## Comparing change in volume per atom and density of states near the Fermi level among point defects in crystals that contain silver

Below, 16 point defects in crystals that contain silver are compared by their change in volume per atom and density of states near the Fermi level, each calculated with PBE as implemented in VASP.

```
crystal      crystal structure                      defect  change in volume (%)  DOS within 0.4 eV of the Fermi level (states/eV per atom)
Co2Ag                CdI2 type                    12.5% Au                   4.6                                                       0.97
LiAg2AsO4                I-42m  Hg-doped, cell of 32 atoms                   1.7                                                       0.11
CsAgF3                  I4/mcm                    4.17% Cl                   3.5                                                       0.23
LuAg                 CsCl type  Cd-doped, cell of 32 atoms                   0.6                                                       0.61
Mg2CuAgSb2                 R3m  Zn-doped, cell of 24 atoms                   1.9                                                       0.19
AgOsS3                     R3c   W-doped, cell of 30 atoms                   1.0                                                       0.65
InAg3                     C2/m                    16.7% Pb                   1.6                                                       0.29
Al6Co3AgRu2              P-3m1                    5.56% Cd                   1.5                                                       0.50
NaAg2              cubic Laves   W-doped, cell of 24 atoms                  −2.9                                                       0.50
Al2Ni3Ag3                 Pmm2                      25% Cd                   2.9                                                       0.62
Al5Cu2Ag5                 P3m1                      20% Pb                   9.9                                                       0.37
LiAg2Sn                Heusler                      25% Cd                   4.8                                                       0.22
CuAg2Sn                   Pmm2                      25% As                  −1.6                                                       0.27
AgIrRu2                   Pmmm                    6.25% Pd                   0.2                                                       1.19
LiInAg2                Heusler  Mg-doped, cell of 32 atoms                   0.7                                                       0.29
Ag                         fcc                     3.7% Fe                  −0.7                                                       0.41
```

For these crystals, the density of states near the Fermi level and the change in volume per atom appear to vary independently of each other.